We computed formation energy and band gap with PBE in Quantum ESPRESSO for 10 crystals of space group Cm, and the table gives the results. The formula alone gives the mean atomic mass, so that column does not depend on the calculations.

| crystal | mean atomic mass (u) | formation energy (eV/atom) | band gap (eV) |
|---|---|---|---|
| AlGa3O6 | 33.21 | -2.103 | 2.5 |
| Al6AsP5 | 32.64 | -0.327 | 0.6 |
| InBSb2 | 92.29 | 0.537 | 0.0 |
| CoNiPd2 | 82.62 | 0.037 | 0.0 |
| AlGaIn3Sb5 | 105.00 | -0.131 | 0.0 |
| Sn5Sb | 119.22 | 0.034 | 0.0 |
| Al3Ga3As2N4 | 41.33 | -0.426 | 0.0 |
| Si4Ge4SnC | 53.36 | 0.199 | 0.0 |
| Y2GaInN4 | 52.30 | -0.712 | 0.8 |
| AlGa4Sb2P3 | 64.23 | -0.302 | 0.5 |

There is a clear tendency in the table for a larger band gap to come with a lower formation energy. Look at AlGa4Sb2P3 and Al3Ga3As2N4 to see that the rule is not strict: AlGa4Sb2P3 has a larger band gap (0.5 eV against 0.0 eV), but a higher formation energy (-0.302 eV/atom against -0.426 eV/atom). Looking at the formation energy, InBSb2 sits at the top with 0.537 eV/atom, while AlGa3O6 is at the bottom with -2.103 eV/atom. Averaged over the 5 crystals that contain gallium, the formation energy is -0.735 eV/atom, compared with 0.096 eV/atom for the rest.

Calculations of this kind don't tell us whether all of these crystals can be made. Some of them exist only on paper.